Table of band gaps for crystals of space group Fm-3m

Below, the band gaps are listed for 7 crystals of space group Fm-3m. These values were obtained from calculations with vdW-DF-C09 in SIESTA. Before these calculations, the structures were relaxed with PBE. The mean atomic mass in the table was not calculated but follows from the formula of each crystal.

```json
[
  {"crystal": "KLaZr2O6", "band gap (eV)": 2.481, "mean atomic mass (u)": 45.64},
  {"crystal": "Sr2HfTiO6", "band gap (eV)": 2.433, "mean atomic mass (u)": 49.76},
  {"crystal": "Ba2LiReO6", "band gap (eV)": 1.824, "mean atomic mass (u)": 56.38},
  {"crystal": "Ba2NaReO6", "band gap (eV)": 1.876, "mean atomic mass (u)": 57.99},
  {"crystal": "Ba2InReO6", "band gap (eV)": 0.000, "mean atomic mass (u)": 67.17},
  {"crystal": "Ti6AgAu", "band gap (eV)": 0.000, "mean atomic mass (u)": 74.01},
  {"crystal": "Ba2TlReO6", "band gap (eV)": 0.339, "mean atomic mass (u)": 76.12}
]
```

Where the band gap is larger, the mean atomic mass is mostly lower. An exception is seen with Ba2TlReO6 and Ba2InReO6: Ba2TlReO6 has the larger band gap (0.339 eV against 0.000 eV), yet its mean atomic mass (76.12 u) is higher than that of Ba2InReO6 (67.17 u).

Some of the crystals here exist only on paper, and calculations of this kind cannot show whether all of them can be made.